### Minimum direct gaps of crystals that contain bromine

For 6 crystals that contain bromine, the minimum direct gaps given below were calculated with HSE03, using VASP. Structural relaxation preceded these calculations and was performed with r2SCAN+D3(BJ). The column of mean atomic mass depends only on the formula of each crystal, not on the calculations.

```json
[
  {"crystal": "K2CdH2Br2 (P4/mmm)", "minimum direct gap (eV)": 3.520, "mean atomic mass (u)": 50},
  {"crystal": "K2SrH2Br2 (P4/mmm)", "minimum direct gap (eV)": 3.804, "mean atomic mass (u)": 47},
  {"crystal": "BiBrO (P4/nmm)", "minimum direct gap (eV)": 3.070, "mean atomic mass (u)": 102},
  {"crystal": "Au5HBr4 (I4/mmm)", "minimum direct gap (eV)": 0.535, "mean atomic mass (u)": 131},
  {"crystal": "K2ZnH2Br2 (P4/mmm)", "minimum direct gap (eV)": 3.752, "mean atomic mass (u)": 44},
  {"crystal": "K2CaH2Br2 (P4/mmm)", "minimum direct gap (eV)": 4.519, "mean atomic mass (u)": 40}
]
```

In general, the minimum direct gap is smaller where the mean atomic mass is higher. Contrary to this tendency, the minimum direct gap of K2SrH2Br2 (3.804 eV) is larger than that of K2ZnH2Br2 (3.752 eV), even though the mean atomic mass of K2SrH2Br2 (47 u) is higher than that of K2ZnH2Br2 (44 u). Of the crystals listed, K2CaH2Br2 has the largest minimum direct gap (4.519 eV) and Au5HBr4 the smallest (0.535 eV).